**Calculated change in volume per atom and substitution energy of zinc-doped crystals**

Using SevenNet with SevenNet-l3i5, we computed the change in volume per atom and substitution energy of 8 zinc-doped crystals, and the table reports the results.

| crystal | crystal structure | defect | change in volume (%) | substitution energy (eV) |
|---|---|---|---|---|
| GaBO3 | R-3c | Zn-doped, cell of 40 atoms | 2.5 | 5.633 |
| Co2NiRuSi8 | P4/mmm | Zn-doped, cell of 24 atoms | 3.6 | 2.141 |
| CrNiAs | P-62m | Zn-doped, cell of 27 atoms | -0.9 | 1.117 |
| Li3PSe4 | I-42m | Zn-doped, cell of 32 atoms | -0.7 | 0.946 |
| InBi | P4/nmm | Zn-doped, cell of 32 atoms | -0.7 | 0.327 |
| Sc2InN3 | P-3m1 | Zn-doped, cell of 36 atoms | -1.5 | 0.244 |
| V2AlC | P6_3/mmc | Zn-doped, cell of 32 atoms | -0.1 | 0.198 |
| AlIn5As6 | Cm | Zn-doped, cell of 24 atoms | -2.2 | -0.127 |

A higher substitution energy is mostly accompanied by a larger change in volume per atom in this set, though not in every case. Zn-doped CrNiAs runs against this trend. Its substitution energy is higher than that of Zn-doped V2AlC (1.117 eV against 0.198 eV), yet its change in volume per atom is smaller (-0.9 % against -0.1 %). Averaged over the 3 crystals that contain indium, the change in volume per atom is -1.5 %. For the remaining crystals, the average is 0.9 %. Only neutral defects are considered, and the pure elements serve as the source and sink for the exchanged atoms.